## Table of density and mean nearest-neighbour distance for crystals of space group I4/m

This table gives the density and mean nearest-neighbour distance of 14 crystals of space group I4/m. The values come from PET-OMat-S+D3(BJ) calculations run in UPET. No calculation was needed for the mean atomic mass. The formula determines it.

```
crystal,density (g/cm³),mean atomic mass (u),mean nearest-neighbour distance (Å)
Tl2Te5,7.4,149.54,2.9464
In2Te5,6.1,123.95,2.8696
Ga2Te5,6.1,111.06,2.7157
Cs2ZnSnBr6,4.5,92.93,2.9093
Cs2SrZnBr6,4.3,89.82,2.8831
TiSnPb2O6,8.7,67.70,2.1177
Sr2TaGaO6,7.0,52.19,2.1162
BiF5,5.4,50.66,2.0385
Zr4HfO10,7.1,46.89,2.1937
TaF5,5.2,45.99,1.9113
Sr2TiSnO6,5.7,43.78,2.1040
Ca2TiSnO6,4.7,34.27,2.0613
NbF5,3.5,31.32,1.9232
AsF5,3.4,28.32,1.7605
```

The largest mean nearest-neighbour distance in the table belongs to Tl2Te5, at 2.9464 Å. The smallest belongs to AsF5, at 1.7605 Å. The mean atomic mass mostly rises with the mean nearest-neighbour distance. Crystals with a larger mean nearest-neighbour distance usually show a higher mean atomic mass. Cs2ZnSnBr6 and In2Te5 go against this tendency. Cs2ZnSnBr6 has the larger mean nearest-neighbour distance of the two (2.9093 Å against 2.8696 Å). Yet its mean atomic mass is lower (92.93 u against 123.95 u). Cs2SrZnBr6 and Ga2Te5 form one more exception. With 2.8831 Å, Cs2SrZnBr6 has a larger mean nearest-neighbour distance than Ga2Te5 with 2.7157 Å. Even so, Cs2SrZnBr6 has a lower mean atomic mass, at 89.82 u against 111.06 u. Tl2Te5 and Cs2ZnSnBr6 have nearly the same mean nearest-neighbour distance, at 2.9464 Å and 2.9093 Å. Their values of the mean atomic mass differ clearly, at 149.54 u and 92.93 u. In the series Ga2Te5 2.7157 Å, In2Te5 2.8696 Å, Tl2Te5 2.9464 Å, only one element changes, moving down its group. The mean nearest-neighbour distance increases every time.